Mean nearest-neighbour distance and band gap of films that contain chlorine

Below are the mean nearest-neighbour distance and band gap for 14 films that contain chlorine, calculated with PBE as implemented in GPAW 26.7.0.

```
crystal         crystal structure                               film  mean nearest-neighbour distance (Å)  band gap (eV)
CuCl(11-20)              wurtzite                              5.7 Å                               2.2489          2.117
Cs2CdCl4(100)              I4/mmm                             10.8 Å                               2.8714          3.143
Ge2Sn2Cl(0001)                  –  14 Å, H-capped, Cl at the surface                               2.4859          0.000
Ti2NCl(11-20)               P-6m2                              6.0 Å                               2.1406          0.000
RbClO3(11-20)                 R3m                              6.1 Å                               1.7989          5.333
NaCl(110)               rock salt                             12.1 Å                               2.7649          4.311
LiCl(10-10)              wurtzite                             13.6 Å                               2.3406          5.759
LiAg3Cl4(100)                C2/m                             19.1 Å                               2.6200          1.595
Rb2TiCl6(111)               Fm-3m                              5.9 Å                               2.6034          2.301
Ge5Sn5Cl4(110)                  –  11 Å, H-capped, Cl at the surface                               2.4389          0.000
Na4AgCl5(100)                Immm                              4.0 Å                               2.6205          2.858
Rb2KCl3(110)                    –             8 Å, Rb at the surface                               3.3094          4.118
CsTlBrCl(110)                P4mm                             13.7 Å                               3.1360          3.292
Na2ClF(110)                P4/mmm                             10.6 Å                               2.4785          5.021
```

Looking at the mean nearest-neighbour distance, the extremes are Rb2KCl3(110) at 3.3094 Å and RbClO3(11-20) at 1.7989 Å. In this table the band gap and the mean nearest-neighbour distance show no clear relation to each other.